## Calculated density of states near the Fermi level, work function and mean nearest-neighbour distance of films with (0001) faces that contain nickel

We calculated the density of states near the Fermi level, work function and mean nearest-neighbour distance of 10 films with (0001) faces that contain nickel with LDA, using VASP 6.6.1, and collect the results here.

| crystal | crystal structure | film | DOS within 0.2 eV of the Fermi level (states/eV per atom) | work function (eV) | mean nearest-neighbour distance (Å) |
|---|---|---|---|---|---|
| In3Ni2(0001) | P-3m1 | 5.2 Å | 0.581 | 4.552 | 2.6253 |
| In2Ni2Ge(0001) | – | 10 Å, Ge at the surface | 0.431 | 4.930 | 2.5035 |
| GaIn2Ni2(0001) | – | 10 Å, Ga at the surface | 0.434 | 4.866 | 2.4927 |
| AlIn2Ni2(0001) | – | 10 Å, Al at the surface | 0.357 | 4.535 | 2.4871 |
| Ni3Sn(0001) | P6_3/mmc | 4.2 Å | 1.354 | 4.948 | 2.4450 |
| NiCu(0001) | – | 8 Å, Cu at the surface | 1.206 | 5.325 | 2.4188 |
| FeNi(0001) | – | 8 Å, Fe at the surface | 1.194 | 5.653 | 2.4116 |
| NiPd(0001) | – | 8 Å, Pd at the surface | 1.403 | 5.558 | 2.4105 |
| Ni(0001) | hcp | 12.1 Å | 1.977 | 5.508 | 2.4095 |
| Al3Ni2(0001) | P-3m1 | 4.9 Å | 0.305 | 4.449 | 2.3864 |

The density of states near the Fermi level spans from 0.305 states/eV per atom for Al3Ni2(0001) to 1.977 states/eV per atom for Ni(0001). On the whole, a larger work function goes with a higher density of states near the Fermi level, but not in every case. Compare In2Ni2Ge(0001) and In3Ni2(0001). The work function is larger for In2Ni2Ge(0001) (4.930 eV against 4.552 eV), but the density of states near the Fermi level of In2Ni2Ge(0001) is lower (0.431 states/eV per atom against 0.581 states/eV per atom), contrary to the trend. A similar work function does not mean a similar density of states near the Fermi level. For In2Ni2Ge(0001) and Ni3Sn(0001) the work function is 4.930 eV and 4.948 eV, but the density of states near the Fermi level is 0.431 states/eV per atom and 1.354 states/eV per atom. Taking only the 4 crystals that contain indium, the mean density of states near the Fermi level is 0.451 states/eV per atom. The remaining crystals average 1.240 states/eV per atom.